**Films that contain lithium: minimum direct gap and ionisation energy**

Calculated with PBE+D3(BJ) in CP2K 2026.2, the minimum direct gap and ionisation energy of 8 films that contain lithium are set out below. The geometries were taken from an earlier relaxation with PBE.

```
crystal           crystal structure                     film  minimum direct gap (eV)  ionisation energy (eV)
LiAlO2(11-20)                  R-3m                    4.2 Å                     2.49                    5.24
LiZnP(110)                        –  14 Å, Li at the surface                     1.32                    4.21
Li5Zn7In2P7(110)                  –  14 Å, In at the surface                     0.96                    3.89
CsLiTeO4(100)                   I-4                   12.1 Å                     2.71                    6.61
LiAlS2(11-20)                   R3m                    5.7 Å                     2.00                    6.20
Li5Zn7Cu2P7(110)                  –  14 Å, Cu at the surface                     0.56                    4.83
LiCl(10-10)                wurtzite                   13.6 Å                     5.72                    7.59
Li5Zn7Ag2P7(110)                  –  14 Å, Ag at the surface                     0.58                    4.62
```

There is a general tendency for a higher ionisation energy to be accompanied by a larger minimum direct gap. Li5Zn7Cu2P7(110) is an exception: its ionisation energy is higher than that of LiZnP(110) (4.83 eV against 4.21 eV), yet its minimum direct gap is smaller (0.56 eV against 1.32 eV). Of the crystals listed, 4 contain zinc. Their mean ionisation energy is 4.39 eV, compared with 6.41 eV for the others. At 7.59 eV, the ionisation energy of LiCl(10-10) is the highest in the table. The ionisation energy of Li5Zn7In2P7(110), at 3.89 eV, is the lowest.